Listed below are the calculated maximum zone-centre phonon frequency without LO shift, linear thermal expansion coefficient at 300 K and lattice parameter c of 8 crystals of space group P6_3mc. All values come from PBEsol calculations carried out in VASP.

| crystal | max. phonon at Γ, no LO shift (cm⁻¹) | linear thermal expansion at 300 K (×10⁻⁶/K) | c (Å) |
|---|---|---|---|
| WSiC2 | 781.4 | 2.51 | 11.195 |
| NaSnN | 522.2 | 14.67 | 10.886 |
| NaSnP | 319.1 | 17.66 | 11.637 |
| KSnP | 310.9 | 15.88 | 12.682 |
| NaSnAs | 221.2 | 18.89 | 11.665 |
| KSnAs | 216.1 | 17.43 | 12.740 |
| KSnSb | 175.0 | 18.78 | 12.972 |
| KSnBi | 152.2 | 20.08 | 13.004 |

The linear thermal expansion coefficient at 300 K broadly runs against the maximum zone-centre phonon frequency without LO shift: where the maximum zone-centre phonon frequency without LO shift is higher, the linear thermal expansion coefficient at 300 K is mostly smaller. An exception is found in NaSnP and KSnP: although the maximum zone-centre phonon frequency without LO shift of NaSnP is higher (319.1 cm⁻¹ against 310.9 cm⁻¹), its linear thermal expansion coefficient at 300 K is larger than that of KSnP (17.66 ×10⁻⁶/K against 15.88 ×10⁻⁶/K). The largest linear thermal expansion coefficient at 300 K in the table belongs to KSnBi, at 20.08 ×10⁻⁶/K, and the smallest to WSiC2, at 2.51 ×10⁻⁶/K.